### Work function and surface energy for a set of films that contain bismuth

For 8 films that contain bismuth, the work function and surface energy given here were calculated with PBEsol, using Quantum ESPRESSO 7.5.

```json
[
  {"crystal": "GaIn3Bi4(001)", "crystal structure": "I-42m", "film": "14.7 Å", "work function (eV)": 4.27, "surface energy (J/m²)": 0.3},
  {"crystal": "Ga2InBiSb2(11-20)", "crystal structure": "P3m1", "film": "6.7 Å", "work function (eV)": 4.48, "surface energy (J/m²)": 0.5},
  {"crystal": "Bi4Te2Se(11-20)", "crystal structure": "R-3m", "film": "11.0 Å", "work function (eV)": 4.26, "surface energy (J/m²)": 0.5},
  {"crystal": "FeBiI(100)", "crystal structure": "Pmn2_1", "film": "5.6 Å", "work function (eV)": 4.26, "surface energy (J/m²)": 0.5},
  {"crystal": "Na3Bi(10-10)", "crystal structure": "P6_3/mmc", "film": "9.4 Å", "work function (eV)": 3.11, "surface energy (J/m²)": 0.6},
  {"crystal": "NiBi(11-20)", "crystal structure": "NiAs type", "film": "4.1 Å", "work function (eV)": 3.90, "surface energy (J/m²)": 0.7},
  {"crystal": "NaYBi(100)", "crystal structure": "I4/mmm", "film": "7.2 Å", "work function (eV)": 3.35, "surface energy (J/m²)": 0.7},
  {"crystal": "Bi4Te3(11-20)", "crystal structure": "R-3m", "film": "11.2 Å", "work function (eV)": 4.28, "surface energy (J/m²)": 0.5}
]
```

The largest work function in the table belongs to Ga2InBiSb2(11-20) (4.48 eV), the smallest to Na3Bi(10-10) (3.11 eV). Crystals with a higher surface energy tend, on the whole, to have a smaller work function. One departure from this pattern concerns Ga2InBiSb2(11-20) and GaIn3Bi4(001). The surface energy of Ga2InBiSb2(11-20) is higher (0.5 J/m² against 0.3 J/m²), while its work function is larger (4.48 eV against 4.27 eV).